**Calculated electron affinity, surface energy and band gap for films that contain oxygen**

Values of electron affinity, surface energy and band gap were calculated for 7 films that contain oxygen using PBEsol in GPAW with local orbitals and are tabulated here.

```
crystal	crystal structure	film	electron affinity (eV)	surface energy (J/m²)	band gap (eV)
HfO2(100)	P4_2/nmc	7.1 Å	2.4	1.5	3.603
TiSiO4(100)	Cmmm	6.2 Å	4.7	0.7	3.082
SnSiO4(010)	Pc	5.3 Å	5.4	0.6	2.711
SiO2(001)	rutile	6.7 Å	4.5	3.1	2.206
TiO2(100)	I4_1/amd	5.7 Å	4.9	0.8	2.058
AlCuO2(11-20)	P6_3/mmc	7.1 Å	3.1	1.7	1.550
In2O3(0001)	R-3c	9.7 Å	5.3	1.4	1.432
```

There is an inverse tendency: where the electron affinity is larger, the surface energy is usually lower. Compare SiO2(001) and HfO2(100): the electron affinity is 4.5 eV for SiO2(001) and 2.4 eV for HfO2(100), so SiO2(001) has the larger electron affinity. Its surface energy is nevertheless higher, at 3.1 J/m² against 1.5 J/m². In2O3(0001) and TiSiO4(100) also run against the tendency. The electron affinity of In2O3(0001) is larger, at 5.3 eV compared with 4.7 eV, but its surface energy, 1.4 J/m², is higher than that of TiSiO4(100) (0.7 J/m²).